The surface energy and mean nearest-neighbour distance shown here for 11 films with (110) faces come from r2SCAN calculations run in the unnamed plane-wave code.

| crystal | crystal structure | film | surface energy (J/m²) | mean nearest-neighbour distance (Å) |
|---|---|---|---|---|
| InAs(110) | zinc blende | 13.1 Å | 0.57 | 2.628 |
| NbN(110) | zinc blende | 13.5 Å | 0.29 | 2.007 |
| ThSiO4(110) | I4_1/amd | 7.6 Å | 1.26 | 1.754 |
| Al3Ni2Au3(110) | P4mm | 9.2 Å | 0.95 | 2.535 |
| TaAl5Rh4(110) | P4/mmm | 4.2 Å | 2.08 | 2.527 |
| Hf2InPt2Sb(110) | I-42d | 6.7 Å | 1.85 | 2.696 |
| VCoSi(110) | half-Heusler | 9.6 Å | 2.96 | 2.264 |
| TaNbN2(110) | Cmc2_1 | 12.3 Å | 3.11 | 2.151 |
| Ti2GaPt2Sb(110) | I-42d | 4.3 Å | 1.70 | 2.507 |
| Nb8In(110) | I4/mmm | 6.9 Å | 2.61 | 2.787 |
| SnSeS(110) | Imma | 10.6 Å | 0.33 | 2.571 |

Surface energy shows no clear dependence on mean nearest-neighbour distance here. With 2.787 Å, Nb8In(110) has the largest mean nearest-neighbour distance listed, while ThSiO4(110) has the smallest at 1.754 Å. Close in mean nearest-neighbour distance (2.535 Å and 2.527 Å), Al3Ni2Au3(110) and TaAl5Rh4(110) are clearly apart in surface energy (0.95 J/m² and 2.08 J/m²).